## Lattice parameter a, formation energy, density and band gap in crystals of space group Pmc2_1 that contain phosphorus

Using VASP 6.6.1 and the PBE method, we computed the lattice parameter a, formation energy, density and band gap for 8 crystals of space group Pmc2_1 that contain phosphorus, and the table gathers them in one place.

| crystal | a (Å) | formation energy (eV/atom) | density (g/cm³) | band gap (eV) |
|---|---|---|---|---|
| MnRuP2 | 2.99 | −0.60 | 7.28 | 0.000 |
| Al2AsP | 3.96 | −0.55 | 3.00 | 1.670 |
| FeCo2WP2 | 3.60 | −0.48 | 9.97 | 0.000 |
| Ru2AsP | 3.21 | −0.39 | 8.68 | 0.000 |
| Ga2AsP | 3.97 | −0.37 | 4.58 | 0.823 |
| GaInAsP | 4.13 | −0.29 | 4.83 | 0.300 |
| TaNbP2 | 3.42 | −0.25 | 7.59 | 0.000 |
| GaBP2 | 3.49 | −0.24 | 3.73 | 0.233 |

There is a general tendency in the table for a higher density to go along with a smaller band gap. One exception is Ga2AsP. Its density of 4.58 g/cm³ is higher than the 3.73 g/cm³ of GaBP2, but its band gap, at 0.823 eV, is larger than that of GaBP2, at 0.233 eV. The 4 crystals that contain arsenic have a mean band gap of 0.698 eV, while the rest average 0.058 eV.